The table below lists the estimated Vickers hardness and volume per atom of 14 crystals of 5 elements, calculated with PBEsol in the unnamed code.

```
crystal              estimated Vickers hardness (GPa)  volume per atom (Å³)
AlGaIn2Sb3As (Cm)                                 3.9                29.983
AlIn3SbAsP2 (Pmm2)                                4.5                26.828
Al2GaInSbAs3 (Cm)                                 5.0                25.572
Al2In2SbAsP2 (Pmm2)                               4.9                25.400
Al3InSbAsP2 (Pmm2)                                5.4                24.229
AlGa2In3As2P4 (Cm)                                5.6                23.506
AlGaIn2AsP3 (Cm)                                  5.7                23.315
AlGaInAsP2 (Cm)                                   6.0                22.683
AlGa4InAs3P3 (P1)                                 6.4                22.219
Al3Ga2InAs2P4 (Cm)                                6.4                21.907
Al2Ga3In2BP8 (Pm)                                 7.1                20.169
AlGa5As3PN2 (Pm)                                  7.1                18.014
AlB2SbAsP (Cm)                                   10.6                17.297
Al2Ga3InAsN5 (P3)                                12.2                13.125
```

No crystal in the table exceeds the estimated Vickers hardness of Al2Ga3InAsN5, which is 12.2 GPa, and none falls below that of AlGaIn2Sb3As, which is 3.9 GPa. A higher estimated Vickers hardness mostly goes together with a smaller volume per atom in this table. Not every pair follows the trend, however. Al2GaInSbAs3 has a higher estimated Vickers hardness than Al2In2SbAsP2, with 5.0 GPa compared with 4.9 GPa, but its volume per atom of 25.572 Å³ is larger than the 25.400 Å³ of Al2In2SbAsP2.